Crystals of space group P6_3/mmc: mean nearest-neighbour distance and formation energy

The table below gives calculated values of the mean nearest-neighbour distance and formation energy for 16 crystals of space group P6_3/mmc. All calculations used SevenNet-l3i5 as implemented in SevenNet.

```
crystal    mean nearest-neighbour distance (Å)  formation energy (eV/atom)
TiO2                                    1.8209                      −3.025
LuGaO3                                  2.0037                      −2.780
LaGaO3                                  2.0346                      −2.612
CuScO2                                  1.9143                      −2.375
ScZn2InO5                               2.0227                      −2.007
SrRuO3                                  2.1495                      −1.752
BaTaS3                                  2.6908                      −1.498
Cs3ClO                                  3.0503                      −1.372
RuPbO3                                  2.1556                      −0.919
Ti3SiC2                                 2.2110                      −0.895
AlCuS2                                  2.2201                      −0.724
Ta2Al3Rh                                2.6367                      −0.589
AlAu2                                   2.7063                      −0.306
Ni3P                                    2.4261                      −0.298
Mn3Ir                                   2.4673                      −0.202
Ti3In                                   2.9295                      −0.175
```

Cs3ClO shows the largest mean nearest-neighbour distance in the set, 3.0503 Å, and TiO2 the smallest, 1.8209 Å. A larger mean nearest-neighbour distance is, for most entries, accompanied by a higher formation energy. Exceptions do occur. Cs3ClO has a larger mean nearest-neighbour distance than Ni3P (3.0503 Å against 2.4261 Å), yet its formation energy is lower (−1.372 eV/atom against −0.298 eV/atom). Although their mean nearest-neighbour distances are almost equal, 2.6908 Å for BaTaS3 and 2.7063 Å for AlAu2, the formation energies differ markedly: −1.498 eV/atom against −0.306 eV/atom.